All entries in the table below, the ionisation energy and surface energy of 11 films that contain gallium, are results of calculations with PBE performed in GPAW with local orbitals.

| crystal | crystal structure | film | ionisation energy (eV) | surface energy (J/m²) |
|---|---|---|---|---|
| GaCuSeS(11-20) | P3m1 | 7.9 Å | 4.76 | 0.2 |
| GaIn2Sb3(100) | I-4m2 | 4.6 Å | 4.60 | 0.3 |
| GaInSb2(11-20) | R3m | 9.1 Å | 4.43 | 0.4 |
| Ga2In3As5(010) | Cm | 4.2 Å | 5.04 | 0.4 |
| Ga2InSb2As(11-20) | P3m1 | 6.6 Å | 4.66 | 0.4 |
| AlGaBiSb(11-20) | R3m | 9.0 Å | 4.26 | 0.4 |
| GaIn2Sb2As(010) | Imm2 | 6.7 Å | 4.44 | 0.5 |
| GaSb(110) | zinc blende | 6.6 Å | 4.46 | 0.5 |
| GaAs(11-20) | wurtzite | 6.1 Å | 5.22 | 0.5 |
| GaAlSb2(11-20) | R3m | 6.6 Å | 4.61 | 0.6 |
| Ga5Sb2As3(100) | C2 | 14.1 Å | 4.30 | 0.7 |

No clear connection between the ionisation energy and the surface energy emerges from these data. The ionisation energy is highest for GaAs(11-20) (5.22 eV) and lowest for AlGaBiSb(11-20) (4.26 eV).